Mean nearest-neighbour distance, formation energy and density of crystals that contain titanium from calculation

Calculations with r2SCAN+SOC in the unnamed plane-wave code supplied the mean nearest-neighbour distance, formation energy and density shown here for 15 crystals that contain titanium. Mean atomic mass is not a calculated result but follows from the chemical formula.

| crystal | structure | mean atomic mass (u) | mean nearest-neighbour distance (Å) | formation energy (eV/atom) | density (g/cm³) |
|---|---|---|---|---|---|
| TiAl | P4/mmm | 37 | 2.8143 | -0.454 | 3.87 |
| Ti7TaC4 | R3m | 47 | 2.1007 | -0.774 | 5.82 |
| HfTi2N3 | P2_1/m | 53 | 2.1278 | -1.909 | 8.53 |
| Ti2Nb4C3 | P-3m1 | 56 | 2.1697 | -0.651 | 6.75 |
| Ti2AlRu | P3m1 | 56 | 2.6358 | -0.273 | 5.90 |
| TiTaNbAl5 | P4/mmm | 57 | 2.7906 | -0.386 | 5.88 |
| Ti2NbGe6 | C222 | 69 | 2.6623 | -0.377 | 7.25 |
| TiRu2Si | Heusler | 70 | 2.5808 | -0.971 | 8.72 |
| Zr4Ti4CuAg3 | I4mm | 79 | 2.8233 | -0.047 | 6.99 |
| Ti2AlPt | P3m1 | 79 | 2.6981 | -0.463 | 8.24 |
| TiZnRh2 | Heusler | 80 | 2.6177 | -0.856 | 9.59 |
| TiNb2Ru3 | P4/mmm | 89 | 2.6933 | -0.441 | 9.72 |
| Zr4Ti4Ag3Au | I4mm | 90 | 2.8402 | -0.150 | 7.81 |
| TiTaNb2 | Heusler | 104 | 2.8461 | 0.050 | 9.70 |
| TiAu7Pt | Imm2 | 180 | 2.7600 | -0.150 | 17.59 |

Sorting by density shows a tendency: the higher the density, the higher the mean atomic mass, with some departures. Consider HfTi2N3 and Zr4Ti4CuAg3. Although the density of HfTi2N3 is higher (8.53 g/cm³ against 6.99 g/cm³), its mean atomic mass is lower: 53 u against 79 u. For Zr4Ti4CuAg3, the heavier atoms do not make it the denser crystal. Each atom occupies 18.69 Å³, compared with 10.26 Å³ for HfTi2N3, and density is mean atomic mass divided by volume per atom. That settles which of the two is less dense. Also against the trend: TiRu2Si has a higher density than Zr4Ti4Ag3Au (8.72 g/cm³ vs. 7.81 g/cm³) but a lower mean atomic mass (70 u vs. 90 u). Despite heavier atoms, Zr4Ti4Ag3Au is less dense than TiRu2Si. Its volume per atom is 19.07 Å³, against 13.23 Å³. Since density is mean atomic mass divided by volume per atom, this accounts for the difference. At 17.59 g/cm³, the density of TiAu7Pt is the highest listed. TiAl sits at the other end with 3.87 g/cm³. Averaged over the 4 crystals that contain aluminium, the density is 5.97 g/cm³. For the rest, it is 8.95 g/cm³.